This section reports the band gap and formation energy of 16 crystals of space group Cm. The values were computed at the PBEsol level using ABINIT 10.8.3. The column of mean atomic masses is derived from the formula, not from the calculations.

| crystal | band gap (eV) | mean atomic mass (u) | formation energy (eV/atom) |
|---|---|---|---|
| TaWCN | 0.0 | 98 | -0.74 |
| Ga5SbAs2P4 | 0.0 | 62 | -0.19 |
| In4AsP3 | 0.3 | 78 | -0.20 |
| Al3InB2P6 | 0.3 | 34 | -0.27 |
| AlGaSbP | 0.4 | 62 | -0.25 |
| Cd4Te3Se | 0.4 | 114 | -0.42 |
| AlGaIn2As3P | 0.4 | 73 | -0.28 |
| Al2GaIn3N6 | 0.8 | 46 | -0.52 |
| Al3GaInAs5 | 0.9 | 64 | -0.36 |
| Ga3InP4 | 1.1 | 56 | -0.34 |
| AlGa2As2P | 1.2 | 58 | -0.38 |
| AlGaInN3 | 1.3 | 42 | -0.68 |
| Sc3AlGaInN6 | 2.2 | 36 | -1.20 |
| AlGa3B2N6 | 2.8 | 28 | -0.75 |
| Y2HfTiO7 | 4.3 | 47 | -3.48 |
| KPH2SO3 | 4.6 | 19 | -1.59 |

In general, the formation energy falls as the band gap rises, though not in every case. Ga3InP4 and TaWCN run against this tendency. Ga3InP4 has the larger band gap (1.1 eV against 0.0 eV), yet its formation energy is higher (-0.34 eV/atom against -0.74 eV/atom). The formation energy ranges from -3.48 eV/atom for Y2HfTiO7 to -0.19 eV/atom for Ga5SbAs2P4.